Below are the calculated volume per atom, maximum atomic spin moment and formation energy of 12 crystals of three elements. All values come from PBE calculations in VASP 6.6.1.

| crystal | structure | volume per atom (Å³) | max. spin moment of an atom (μB) | formation energy (eV/atom) |
|---|---|---|---|---|
| Cr2TlB2 | Pnnm | 12.44 | 1.91 | 0.32 |
| FeCoPd2 | Cmmm | 13.60 | 3.03 | 0.00 |
| Ti3Ni3B | Fd-3m | 12.75 | 0.00 | -0.39 |
| V2Pd3Rh3 | P6_3/mmc | 14.19 | 0.49 | -0.26 |
| NiCu2Pd2 | P4/mmm | 13.16 | 0.64 | -0.04 |
| Zr2Ni3Si4 | Cmce | 13.75 | 0.00 | -0.80 |
| CoNi2Cu2 | R3m | 11.28 | 1.66 | 0.03 |
| Y2Co3P4 | Ibam | 15.13 | 0.52 | -1.04 |
| VCoC2 | Pnma | 8.14 | 0.00 | 0.24 |
| Li2NiSn2 | I4_1/amd | 18.34 | 0.00 | -0.34 |
| LaAl10Fe2 | Cmcm | 16.08 | 0.00 | -0.35 |
| Sr3Co4Si4 | I-43m | 17.96 | 0.00 | -0.43 |

In general, the formation energy is lower where the volume per atom is larger. Li2NiSn2 does not follow this tendency: its volume per atom is larger than that of Zr2Ni3Si4 (18.34 Å³ compared with 13.75 Å³), yet its formation energy is higher (-0.34 eV/atom compared with -0.80 eV/atom).

Another case is V2Pd3Rh3, whose volume per atom (14.19 Å³) is larger than that of Ti3Ni3B (12.75 Å³), while its formation energy (-0.26 eV/atom) is higher than that of Ti3Ni3B (-0.39 eV/atom). The formation energy ranges from -1.04 eV/atom for Y2Co3P4 to 0.32 eV/atom for Cr2TlB2. With nearly equal volume per atom, 13.60 Å³ for FeCoPd2 and 13.75 Å³ for Zr2Ni3Si4, the two crystals still differ clearly in formation energy, 0.00 eV/atom compared with -0.80 eV/atom.